The table below lists the maximum atomic spin moments of 9 crystals of three elements, as they were calculated with PBEsol in Quantum ESPRESSO. Unlike the other columns, the mean atomic mass was not calculated but taken from the chemical formula.

```
crystal,structure,max. spin moment of an atom (μB),mean atomic mass (u)
CdCoO3,P4/mmm,1.6,43.87
BaMnO3,P6_3mc,2.4,48.05
Hf2VN3,P2/m,1.0,74.99
MnPdSb,half-Heusler,3.8,94.37
Ti4Ni7Ge6,Im-3m,0.0,61.06
MnFe2Ni,P2/m,1.9,56.33
Ti3WO8,C2/m,0.1,37.95
CrRh2O4,spinel,2.3,45.97
Co3Cu3Sn2,Amm2,1.1,75.61
```

Between the maximum atomic spin moment and the mean atomic mass, no clear relation could be made out for these crystals. Averaged over the 3 crystals that contain manganese, the maximum atomic spin moment came to 2.7 μB, against 1.0 μB for the remaining crystals.